## Computed Debye temperature, shear modulus and bulk modulus across crystals that contain aluminium

The following table gathers 6 crystals that contain aluminium, together with their Debye temperature, shear modulus and bulk modulus as calculated at the PET-MAD-S 1.6 level in UPET 0.3.1. Keep in mind that the mean atomic mass needs no calculation at all: the formula alone determines it.

| crystal | elastic Debye temperature (K) | mean atomic mass (u) | shear modulus (GPa) | bulk modulus (GPa) |
|---|---|---|---|---|
| Li2ZnAl (F-43m) | 503.0 | 27 | 43 | 43.0 |
| Al5Sb2As2P (R3m) | 344.6 | 56 | 34 | 61.4 |
| TaAlC2 (R-3m) | 649.1 | 58 | 171 | 252.3 |
| TiAlRu2 (Heusler) | 473.6 | 69 | 98 | 191.0 |
| Al3In3Sb5As (P3m1) | 233.5 | 92 | 24 | 48.6 |
| AlGa2Cd3Sb3Te3 (Cm) | 203.4 | 104 | 20 | 42.0 |

The bulk modulus ranges from 42.0 GPa for AlGa2Cd3Sb3Te3 up to 252.3 GPa for TaAlC2. On the whole, the bulk modulus rises along with the shear modulus: where the shear modulus is higher, the bulk modulus is usually higher too. You can see an exception in Li2ZnAl and Al5Sb2As2P: Li2ZnAl has the higher shear modulus of the two, 43 GPa compared with 34 GPa, and still its bulk modulus (43.0 GPa) is lower than that of Al5Sb2As2P (61.4 GPa). If we split the table into the 3 crystals that contain antimony and the remaining ones, the mean bulk modulus is 50.7 GPa for the first group and 162.1 GPa for the second.